### Point defects in crystals that contain tin: maximum atomic spin moment and maximum gap near the Fermi level

For 10 point defects in crystals that contain tin we calculated maximum atomic spin moment and maximum gap near the Fermi level with HSE06, using VASP, and collected the results in the table. Structural relaxation was done beforehand, with PBEsol.

```
crystal     crystal structure                                      defect  max. spin moment of an atom (μB)  max. gap near the Fermi level (eV)
Ba3Hf2SnO9              P-3m1                   N-doped, cell of 30 atoms                             0.583                                3.38
Sn3PbO4                     –           Sb-doped, sheet, cell of 32 atoms                             0.053                                3.31
Cs2SnBr6                Fm-3m                                    16.7% Se                             0.541                                1.92
Cs2SnI5Br                I4mm   I vacancy (site 2 of 2), cell of 35 atoms                             0.098                                1.72
SnPS3                       –                               25% Tl, sheet                             0.240                                1.64
ZnCdSnO4                 Imma                Zn vacancy, cell of 27 atoms                             0.384                                1.60
Hf2SiSnO8                Imm2  Hf vacancy (site 2 of 2), cell of 23 atoms                             0.661                                1.52
Cs2SnI3Cl3                R3m  Cs vacancy (site 1 of 2), cell of 35 atoms                             0.071                                1.45
CrCuSnS4                 Imma                  Hf-doped, cell of 28 atoms                             2.984                                0.99
MgSnAs2                 I-42d                As vacancy, cell of 31 atoms                             0.102                                0.57
```

We see no clear relation between the maximum atomic spin moment and the maximum gap near the Fermi level here. Hf-doped CrCuSnS4 tops the table in maximum atomic spin moment with 2.984 μB, while Sb-doped Sn3PbO4 comes last with 0.053 μB.